# Crystals of two elements: density of states near the Fermi level, mean nearest-neighbour distance and Fermi velocity

Below are density of states near the Fermi level, mean nearest-neighbour distance and Fermi velocity of 11 crystals of two elements. All values were calculated with PBEsol in GPAW.

| crystal | DOS within 0.2 eV of the Fermi level (states/eV per atom) | mean nearest-neighbour distance (Å) | mean Fermi velocity (×10⁵ m/s) |
|---|---|---|---|
| HfN (wurtzite) | 0.661 | 2.109 | 4.30 |
| ZrIr (CsCl type) | 0.893 | 2.827 | 6.08 |
| LiPb (P4/mmm) | 0.346 | 3.043 | 13.37 |
| BaSb2 (P6/mmm) | 0.549 | 3.215 | 5.27 |
| TaNb (Cmmm) | 1.380 | 2.838 | 5.38 |
| Be3Ni (I4/mmm) | 0.248 | 2.218 | 6.78 |
| TiAl2 (fluorite) | 0.650 | 2.664 | 4.34 |
| CaGe2 (P6/mmm) | 0.387 | 2.771 | 8.03 |
| ScAu2 (I4/mmm) | 0.351 | 2.854 | 5.76 |
| CaN2 (I4/mmm) | 0.430 | 1.609 | 5.65 |
| AlAu (Cmmm) | 0.206 | 2.657 | 12.99 |

On the whole, density of states near the Fermi level runs against Fermi velocity: the higher the Fermi velocity, the lower the density of states near the Fermi level, with exceptions. ZrIr and BaSb2 go against this: ZrIr has the higher Fermi velocity (6.08 ×10⁵ m/s against 5.27 ×10⁵ m/s) but the higher density of states near the Fermi level (0.893 states/eV per atom against 0.549 states/eV per atom). TaNb has the highest density of states near the Fermi level at 1.380 states/eV per atom. AlAu has the lowest density of states near the Fermi level at 0.206 states/eV per atom.